### Calculated maximum shift of a host atom and maximum gap near the Fermi level of point defects in crystals that contain silver

We calculated the maximum shift of a host atom and maximum gap near the Fermi level of 7 point defects in crystals that contain silver with GFN1-xTB in tblite 0.8.0. The results are collected in the table.

```
crystal      crystal structure                                                                  defect  max. shift of a host atom (Å)  max. gap near the Fermi level (eV)
Ag2BrCl                   R-3m  Br vacancy, −1.5% biaxial strain in the (0001) plane, cell of 27 atoms                           0.88                               1.331
Ag4Br3Cl                 Pm-3m                                       Cl interstitial, cell of 33 atoms                           0.86                               1.760
CuAg3I4                  P-43m                                            Cu vacancy, cell of 31 atoms                           0.04                               2.866
AgCl                 rock salt                                            Cl vacancy, cell of 31 atoms                           0.66                               1.654
AgBr                 rock salt                                       Br interstitial, cell of 33 atoms                           0.79                               1.869
Cu3AgBr4                 P-42m     Ag vacancy, −2% biaxial strain in the (001) plane, cell of 31 atoms                           0.17                               2.307
NaAg3Br2Cl2               P4mm                    Cl vacancy (next to 2 Ag and 4 Na), cell of 31 atoms                           0.60                               1.696
```

Among these crystals, the maximum shift of a host atom is largest for the Br vacancy in Ag2BrCl, at 0.88 Å, and smallest for the Cu vacancy in CuAg3I4, at 0.04 Å. As a tendency, the maximum gap near the Fermi level is smaller for the crystals with a larger maximum shift of a host atom. The Cl interstitial in Ag4Br3Cl does not follow this tendency: its maximum shift of a host atom is larger than that of the Cl vacancy in AgCl (0.86 Å compared with 0.66 Å), yet its maximum gap near the Fermi level is larger (1.760 eV compared with 1.654 eV). The same holds for the Br interstitial in AgBr relative to the Cl vacancy in NaAg3Br2Cl2: the maximum shift of a host atom is larger for the Br interstitial in AgBr (0.79 Å vs. 0.60 Å), whereas the maximum gap near the Fermi level is larger (1.869 eV vs. 1.696 eV). Averaged over the 4 crystals that contain chlorine, the maximum shift of a host atom is 0.75 Å, compared with 0.33 Å for the rest.